Below are SevenNet-0+D3(BJ) results for 15 crystals of three elements. The calculations were run in SevenNet 0.13.0 and give the formation energy, elastic constant C44 and elastic constant C33 of each crystal.

| crystal | structure | formation energy (eV/atom) | C44 (GPa) | C33 (GPa) |
|---|---|---|---|---|
| ZnGeN2 | R3m | -0.164 | 57.73 | 310.6 |
| ScAlO3 | R3c | -3.374 | 101.34 | 250.7 |
| NbCuO3 | R-3c | -1.830 | 64.54 | 226.5 |
| Lu4P2O3 | P-6m2 | -2.503 | 11.57 | 219.2 |
| MgZnF4 | P-42_1m | -2.912 | 38.89 | 172.0 |
| ScNbAs2 | P-6m2 | -0.968 | 65.39 | 157.4 |
| LiBiO3 | R-3c | -1.302 | 60.16 | 130.6 |
| Al2AsP | P-4m2 | -0.512 | 41.06 | 126.8 |
| Al2BiAs | P-4m2 | -0.102 | 21.99 | 71.4 |
| CdHg4Te5 | I-4m2 | -0.155 | 10.79 | 44.9 |
| NaSbS3 | R3c | -0.426 | 2.33 | 43.8 |
| Sb2TeSe | P3m1 | -0.190 | 16.82 | 43.5 |
| CsRbS | P4/nmm | -1.069 | 3.75 | 36.9 |
| MgGeBr6 | R3 | -1.144 | 2.46 | 16.4 |
| MgSn5O6 | P4mm | -1.535 | 1.26 | 15.4 |

In this table, elastic constant C33 and elastic constant C44 mostly rise together. A few crystals may depart from this. Lu4P2O3 and Al2AsP run against this trend. Lu4P2O3 has the higher elastic constant C33 (219.2 GPa against 126.8 GPa). Yet its elastic constant C44 is lower, at 11.57 GPa against 41.06 GPa. ZnGeN2 and ScNbAs2 likewise depart from the tendency. Of the two, ZnGeN2 has the higher elastic constant C33 (310.6 GPa against 157.4 GPa). Its elastic constant C44 (57.73 GPa) is still lower than that of ScNbAs2 (65.39 GPa). The elastic constant C44 of ScAlO3 is the highest in this set, at 101.34 GPa. At the other end, MgSn5O6 has an elastic constant C44 of 1.26 GPa. Averaged over the 3 crystals that contain aluminium, the elastic constant C44 is 54.80 GPa. Averaged over the rest, it is 27.97 GPa.